I ran PBE calculations in GPAW for 13 phosphorus-doped crystals, and the table collects their change in volume per atom, maximum gap near the Fermi level and distance to the site's neighbours.

```
crystal	crystal structure	defect	change in volume (%)	max. gap near the Fermi level (eV)	mean distance to neighbours (Å)
SiC	P6_3mc	P-doped, +1.2% biaxial strain in the (0001) plane, cell of 32 atoms	-0.501	1.8	1.86
BAs	wurtzite	P-doped, cell of 36 atoms	-0.923	1.1	2.00
BaSr2MgGe2O8	P-3m1	P-doped, cell of 28 atoms	4.394	2.2	2.20
Si4SnC5	I-4m2	P-doped, cell of 50 atoms	2.135	1.0	2.20
Si5SnC6	Cm	P-doped, cell of 24 atoms	5.063	1.7	2.25
Al2CS	R3m	P-doped, cell of 28 atoms	0.245	1.1	2.34
Si7Ge3	R3m	P-doped, cell of 30 atoms	-1.134	0.4	2.35
Si7Ge	P-43m	P-doped, cell of 64 atoms	-0.628	0.3	2.37
Si13Ge3	Cm	P-doped, cell of 32 atoms	-0.714	0.2	2.37
Si3Ge2	R-3m	P-doped, cell of 30 atoms	-0.634	0.5	2.42
Cd2TeS	P-4m2	P-doped, cell of 32 atoms	-2.184	0.5	2.52
CdTe	zinc blende	P-doped, cell of 32 atoms	-2.231	0.6	2.53
Pb2SeS	R-3m	P-doped, cell of 28 atoms	-1.791	0.3	2.93
```

Of all entries, P-doped Si5SnC6 has the largest change in volume per atom, at 5.063 %, and P-doped CdTe has the smallest, at -2.231 %. Where the distance to the site's neighbours is larger, the change in volume per atom is usually smaller. P-doped Si5SnC6 does not fit the trend. Compared with P-doped SiC, its distance to the site's neighbours is larger (2.25 Å against 1.86 Å), while its change in volume per atom is larger (5.063 % against -0.501 %). For the crystals that contain carbon, 4 in all, the change in volume per atom averages 1.735 %. For the remaining ones it averages -0.649 %.